For this screening we calculated the outward shift of the neighbours, density of states near the Fermi level and maximum shift of a host atom of 16 point defects in crystals that contain calcium using r2SCAN as implemented in the unnamed code, and the results are collected in the table.

| crystal | crystal structure | defect | mean outward shift of neighbours (Å) | DOS within 0.4 eV of the Fermi level (states/eV per atom) | max. shift of a host atom (Å) |
|---|---|---|---|---|---|
| SrCaIr3O8 | R3m | Ca-on-Ir antisite, cell of 26 atoms | 0.2 | 0.52 | 0.274 |
| CaCuP | P6_3/mmc | P vacancy, cell of 23 atoms | 0.1 | 0.30 | 0.132 |
| SrCaCu2P2 | P-3m1 | Ca-on-Cu antisite, cell of 24 atoms | 0.1 | 0.30 | 0.307 |
| CaCuO2 | P4/mmm | Cu vacancy, cell of 31 atoms | 0.1 | 0.16 | 0.117 |
| CaHfNi2C2 | P-4m2 | Ni-on-C antisite, cell of 24 atoms | 0.1 | 0.52 | 0.294 |
| Ca6SiBiN2 | Fm-3m | Bi-on-Si antisite, cell of 40 atoms | 0.1 | 0.38 | 0.053 |
| CaAl2Ni3 | P6/mmm | Al-on-Ni antisite, cell of 36 atoms | 0.0 | 0.45 | 0.136 |
| CaMg2 | P6_3/mmc | Mg vacancy (12-fold site), cell of 35 atoms | 0.0 | 0.61 | 0.046 |
| CaAu5 | F-43m | Ca vacancy, cell of 23 atoms | 0.0 | 0.22 | 0.361 |
| CaTl | CsCl type | Tl vacancy, cell of 31 atoms | 0.0 | 0.48 | 0.037 |
| Ca2AgAuSb4 | P-4m2 | Au vacancy, cell of 31 atoms | 0.0 | 0.51 | 0.105 |
| Ca3Cu2Cl2O4 | I4/mmm | O vacancy, cell of 43 atoms | -0.1 | 0.12 | 0.152 |
| CaRh2 | cubic Laves | Rh-on-Ca antisite, cell of 24 atoms | -0.1 | 0.97 | 0.124 |
| CaLaSn | P6_3/mmc | Sn-on-Ca antisite, cell of 36 atoms | -0.1 | 0.61 | 0.366 |
| CaAl8Au4Si | P4mm | Au vacancy (site 1 of 4), cell of 27 atoms | -0.1 | 0.29 | 0.142 |
| CaMn2Si4O12 | C2 | O vacancy (site 2 of 6), cell of 37 atoms | -0.2 | 0.02 | 0.301 |

The highest density of states near the Fermi level belongs to the Rh-on-Ca antisite in CaRh2 and the lowest density of states near the Fermi level to the O vacancy in CaMn2Si4O12, with 0.97 states/eV per atom and 0.02 states/eV per atom respectively. Sorting by maximum shift of a host atom leaves the density of states near the Fermi level without a clear pattern.